### Calculated density, lattice parameter a and formation energy of crystals of space group P2 that contain silicon

Using UPET with PET-OMat-S, we calculated the density, lattice parameter a and formation energy of 12 crystals of space group P2 that contain silicon. The table summarizes the values. Unlike the other columns, the mean atomic mass comes from the formula alone, not from the calculations.

```
crystal        density (g/cm³)  mean atomic mass (u)   a (Å)  formation energy (eV/atom)
TiTaNbSi6                 6.21                  54.5  4.7808                      -0.518
Zr2TiMoSi8                5.02                  45.9  6.0748                      -0.511
TiNbVSi6                  4.77                  40.0  4.7045                      -0.507
HfMn3Fe3Si6               6.92                  52.3  4.9140                      -0.497
ZrTiSi2Ge2                5.73                  56.8  6.2320                      -0.484
TaNbVSi6                  6.43                  54.8  4.7180                      -0.479
ZrTiVSi6                  4.55                  39.8  4.7752                      -0.464
ZrHfTi2Si4Ge4             6.51                  64.0  6.2155                      -0.463
TaVSi4                    6.89                  57.4  4.6873                      -0.457
TaNbWSi6                  8.05                  69.6  4.7446                      -0.428
Ti4TaSiGe6                7.17                  69.7  5.0422                      -0.359
WMoSi4                    7.99                  65.4  4.6213                      -0.357
```

Of the crystals in the table, WMoSi4 has the highest formation energy, at -0.357 eV/atom, and TiTaNbSi6 has the lowest, at -0.518 eV/atom. In most cases, a higher formation energy goes together with a higher mean atomic mass. Comparing ZrTiVSi6 with TiTaNbSi6 shows an exception. The formation energy of ZrTiVSi6 is higher (-0.464 eV/atom against -0.518 eV/atom), while its mean atomic mass is lower (39.8 u against 54.5 u). The formation energy of ZrTiVSi6 (-0.464 eV/atom) is close to that of ZrHfTi2Si4Ge4 (-0.463 eV/atom), but the mean atomic mass is clearly different, at 39.8 u against 64.0 u.